# Electron affinity, minimum direct gap and ionisation energy in a set of films with (11-20) faces

The table lists 11 films with (11-20) faces. For each, it gives the electron affinity, minimum direct gap and ionisation energy. All values were calculated with PBEsol in SIESTA. These calculations used fixed structures. They had been relaxed earlier with PBE.

| crystal | crystal structure | film | electron affinity (eV) | minimum direct gap (eV) | ionisation energy (eV) |
|---|---|---|---|---|---|
| Al5As4P(11-20) | R3m | 6.0 Å | 5.0 | 0.286 | 5.271 |
| ZnSnN2(11-20) | R3m | 6.8 Å | 4.8 | 0.338 | 5.112 |
| ZnSiN2(11-20) | P3m1 | 10.7 Å | 4.1 | 0.991 | 5.049 |
| BeGeAs2(11-20) | R3m | 3.9 Å | 4.4 | 1.363 | 5.407 |
| In4P3N(11-20) | R3m | 4.1 Å | 3.7 | 1.662 | 5.360 |
| CaZn2Sb2(11-20) | P-3m1 | 4.5 Å | 3.1 | 1.712 | 4.618 |
| Ga5SbAs4(11-20) | R3m | 4.1 Å | 3.6 | 1.724 | 5.106 |
| Ga3SbAsP(11-20) | P3m1 | 4.1 Å | 3.6 | 1.727 | 5.138 |
| HgAs2O6(11-20) | P-31m | 5.0 Å | 4.7 | 2.486 | 7.137 |
| MgScGaO4(11-20) | R3m | 8.3 Å | 2.6 | 3.101 | 5.695 |
| MgZrO3(11-20) | R3c | 5.3 Å | 1.9 | 4.299 | 6.118 |

Compare the electron affinity with the minimum direct gap. Crystals with a larger electron affinity mostly have a smaller minimum direct gap. This is a tendency, not a rule. HgAs2O6(11-20) and In4P3N(11-20) break this trend. HgAs2O6(11-20) has the larger electron affinity of the two, 4.7 eV against 3.7 eV. Yet its minimum direct gap is larger: 2.486 eV against 1.662 eV. The top value of the minimum direct gap belongs to MgZrO3(11-20): 4.299 eV. The bottom value belongs to Al5As4P(11-20): 0.286 eV. The mean minimum direct gap is 3.295 eV for the 3 crystals that contain oxygen. It is 1.225 eV for the remaining ones.